Using r2SCAN in VASP, we calculated the band gap and mean nearest-neighbour distance of 12 crystals of space group C2, and the results are listed below. The column for mean atomic mass is taken from the formula of each crystal, not from the calculations.

```json
[
  {"crystal": "Ga2Au2TeS3", "mean atomic mass (u)": 95, "band gap (eV)": 1.15, "mean nearest-neighbour distance (Å)": 2.36},
  {"crystal": "Ga2Cu2Te3S", "mean atomic mass (u)": 85, "band gap (eV)": 0.77, "mean nearest-neighbour distance (Å)": 2.41},
  {"crystal": "TaNb3As2P2", "mean atomic mass (u)": 84, "band gap (eV)": 0.00, "mean nearest-neighbour distance (Å)": 2.56},
  {"crystal": "Zr2Hf3Ti2Si5", "mean atomic mass (u)": 80, "band gap (eV)": 0.00, "mean nearest-neighbour distance (Å)": 2.72},
  {"crystal": "NiPd5C2", "mean atomic mass (u)": 77, "band gap (eV)": 0.00, "mean nearest-neighbour distance (Å)": 1.99},
  {"crystal": "TiWSi2Ge2", "mean atomic mass (u)": 72, "band gap (eV)": 0.00, "mean nearest-neighbour distance (Å)": 2.53},
  {"crystal": "Fe2Se2S", "mean atomic mass (u)": 60, "band gap (eV)": 0.00, "mean nearest-neighbour distance (Å)": 2.30},
  {"crystal": "Al4GaSb2AsP2", "mean atomic mass (u)": 56, "band gap (eV)": 1.12, "mean nearest-neighbour distance (Å)": 2.47},
  {"crystal": "TiSeS", "mean atomic mass (u)": 53, "band gap (eV)": 1.40, "mean nearest-neighbour distance (Å)": 2.32},
  {"crystal": "AlGaCu2Se2O2", "mean atomic mass (u)": 52, "band gap (eV)": 0.00, "mean nearest-neighbour distance (Å)": 2.07},
  {"crystal": "Y3Ta2Al3O14", "mean atomic mass (u)": 42, "band gap (eV)": 3.95, "mean nearest-neighbour distance (Å)": 1.85},
  {"crystal": "SiGeS2O2", "mean atomic mass (u)": 33, "band gap (eV)": 3.14, "mean nearest-neighbour distance (Å)": 1.82}
]
```

Crystals with a larger mean nearest-neighbour distance tend to have a higher mean atomic mass as well, though there are exceptions. Counterexample: Zr2Hf3Ti2Si5, mean nearest-neighbour distance 2.72 Å, mean atomic mass 80 u, against Ga2Au2TeS3, mean nearest-neighbour distance 2.36 Å, mean atomic mass 95 u. The mean nearest-neighbour distance is larger for Zr2Hf3Ti2Si5, the mean atomic mass lower.